The table lists the elastic constant C33, Debye temperature, formation energy and Young's modulus of 15 crystals that contain lanthanum, calculated with SevenNet-l3i5 in SevenNet.

```
crystal    structure  C33 (GPa)  elastic Debye temperature (K)  formation energy (eV/atom)  Young's modulus (GPa)
LaIrGe        I4_1md     158.61                          166.3                     -0.8682                  53.79
La2ScO2       I4/mmm      38.14                          224.7                     -2.0868                  45.63
LaAl2B        P6_222      68.96                          249.7                     -0.2272                  48.70
LaAlGe        I4_1md     131.45                          287.6                     -0.7319                  89.64
La2O3          P-3m1     127.41                          290.8                     -3.4391                  87.24
RbLaHf2S6     P4/mmm     167.44                          295.5                     -1.6186                  91.26
LaTaS2O2        R-3m     244.63                          315.7                     -1.8573                 106.36
LaTi2TaO8      I-4m2     331.36                          317.4                     -2.9603                  79.14
LaLuYScO6         R3     171.94                          415.6                     -3.4720                 144.45
LaScO3           R32     146.99                          419.9                     -3.3920                 132.37
LaTaGe2O8      I-4m2     372.78                          432.1                     -2.2820                 156.40
RbLaHf2O6     P4/mmm     344.78                          460.9                     -3.2686                 228.13
LaTaSi2O8      I-4m2     407.94                          474.8                     -2.8389                 164.56
LaTiAl2O6      P-3m1     276.67                          504.7                     -2.8889                 151.30
LaLuAl2O6     P4/mmm     322.56                          589.8                     -3.2184                 282.10
```

On the whole, the Debye temperature rises with the Young's modulus. For LaAlGe and LaTi2TaO8 the order is different: LaAlGe has the higher Young's modulus (89.64 GPa versus 79.14 GPa), while its Debye temperature (287.6 K) is lower than that of LaTi2TaO8 (317.4 K). The 11 crystals that contain oxygen have a mean Debye temperature of 404.2 K, against 249.8 K for the others.